## Lattice parameter c, elastic constant C44, elastic constant C11 and bulk modulus of crystals of space group R3c that contain oxygen

The table lists the lattice parameter c, elastic constant C44, elastic constant C11 and bulk modulus of 12 crystals of space group R3c that contain oxygen, calculated with MACE-MPA-0+D3(BJ) in MACE.

<table>
<tr><th>crystal</th><th>c (Å)</th><th>C44 (GPa)</th><th>C11 (GPa)</th><th>bulk modulus (GPa)</th></tr>
<tr><td>ScAlO3</td><td>13.170</td><td>105.7</td><td>378.48</td><td>183.1</td></tr>
<tr><td>AlInO3</td><td>13.401</td><td>91.2</td><td>360.57</td><td>173.4</td></tr>
<tr><td>ScGaO3</td><td>13.813</td><td>75.6</td><td>319.48</td><td>178.8</td></tr>
<tr><td>GaInO3</td><td>13.907</td><td>68.6</td><td>308.58</td><td>171.0</td></tr>
<tr><td>MgTiO3</td><td>13.844</td><td>71.7</td><td>307.58</td><td>162.9</td></tr>
<tr><td>LuGaO3</td><td>13.852</td><td>67.5</td><td>299.75</td><td>158.7</td></tr>
<tr><td>ScInO3</td><td>14.515</td><td>74.1</td><td>283.46</td><td>169.6</td></tr>
<tr><td>ZrZnO3</td><td>14.419</td><td>60.9</td><td>269.50</td><td>162.4</td></tr>
<tr><td>HfZnO3</td><td>14.289</td><td>78.1</td><td>235.03</td><td>126.4</td></tr>
<tr><td>LiTaO3</td><td>13.840</td><td>96.3</td><td>234.83</td><td>128.1</td></tr>
<tr><td>LiNbO3</td><td>14.051</td><td>42.8</td><td>185.81</td><td>103.2</td></tr>
<tr><td>NaBiO3</td><td>14.261</td><td>50.9</td><td>167.36</td><td>99.5</td></tr>
</table>

Crystals with a higher bulk modulus mostly have a higher elastic constant C11. ScGaO3 runs against this: its bulk modulus is higher than that of AlInO3 (178.8 GPa against 173.4 GPa), but its elastic constant C11 is lower (319.48 GPa against 360.57 GPa). Series with one element replaced down its group: ScAlO3 183.1 GPa, ScGaO3 178.8 GPa, ScInO3 169.6 GPa. Each step lowers the bulk modulus. The bulk modulus is highest for ScAlO3 (183.1 GPa) and lowest for NaBiO3 (99.5 GPa). The bulk modulus averages 177.2 GPa over the 3 crystals that contain scandium and 142.8 GPa over all others.